# A table of density of states near the Fermi level, volume per atom, formation energy and density for crystals that contain copper

For 8 crystals that contain copper, the density of states near the Fermi level, volume per atom, formation energy and density were calculated with PBE+D3, using CP2K 2026.2. The results are gathered in the table below.

| crystal | structure | DOS within 0.2 eV of the Fermi level (states/eV per atom) | volume per atom (Å³) | formation energy (eV/atom) | density (g/cm³) |
|---|---|---|---|---|---|
| La2MgCu2 | P4/mbm | 0.934 | 24.23 | −0.13 | 5.88 |
| La2InCu2 | P4/mbm | 0.772 | 23.74 | −0.30 | 7.27 |
| Cu3SbP | P-6m2 | 0.689 | 18.88 | 0.24 | 6.04 |
| RbInCu2O4 | Amm2 | 0.358 | 14.49 | −0.72 | 5.61 |
| CuAuSn2 | Pnnm | 0.328 | 21.05 | −0.06 | 9.82 |
| MgAl2Cu | Cmcm | 0.269 | 16.28 | −0.17 | 3.62 |
| CuAg2Sn | Pmn2_1 | 0.266 | 17.66 | −0.02 | 9.36 |
| NaInCu2O4 | Amm2 | 0.232 | 12.07 | −0.92 | 5.65 |

There is a tendency in the table for the density of states near the Fermi level to be higher where the volume per atom is larger. We should not read too much into this tendency. For CuAg2Sn the volume per atom is 17.66 Å³ and for RbInCu2O4 it is 14.49 Å³, so CuAg2Sn has the larger volume per atom. Its density of states near the Fermi level, however, is lower, at 0.266 states/eV per atom against 0.358 states/eV per atom. The volume per atom of La2MgCu2, 24.23 Å³, is the largest in the table, while that of NaInCu2O4, 12.07 Å³, is the smallest.